**Calculated volume per atom, minimum direct gap and Debye temperature for crystals of two elements**

In this section we look at 12 crystals of two elements, whose volume per atom, minimum direct gap and Debye temperature were calculated with SCAN in VASP and are given in the table below. The column for the mean atomic mass requires no calculation, as it is given by the formula of each crystal.

```
crystal    structure  volume per atom (Å³)  minimum direct gap (eV)  elastic Debye temperature (K)  mean atomic mass (u)
LiF        rock salt                  7.84                    10.37                            782                    13
HfO2        P4_2/mnm                 12.26                     4.44                            500                    70
ZnO      zinc blende                 11.79                     1.06                            454                    41
GaAs     zinc blende                 22.74                     0.67                            315                    72
AlSb        wurtzite                 29.39                     1.27                            295                    74
RbF        rock salt                 22.09                     6.46                            229                    52
PbSe       rock salt                 29.07                     0.57                            206                   143
PbTe       rock salt                 34.32                     0.92                            185                   167
CsF        rock salt                 26.86                     6.17                            174                    76
NaI        rock salt                 33.13                     4.45                            168                    75
KI         rock salt                 43.96                     4.56                            140                    83
CsI        rock salt                 58.34                     4.42                             97                   130
```

In most cases, a crystal with a higher Debye temperature has a smaller volume per atom, though this should be read as a tendency rather than a strict rule. Looking closely, AlSb and CsF do not fit the pattern. The Debye temperature is 295 K for AlSb and 174 K for CsF, while the volume per atom is 29.39 Å³ for AlSb and 26.86 Å³ for CsF, so the volume per atom of AlSb is larger. If we separate out the 3 crystals that contain iodine, their mean Debye temperature comes to 135 K, compared with 349 K for the others. Of the crystals in the table, LiF has the highest Debye temperature, 782 K, and CsI the lowest, 97 K.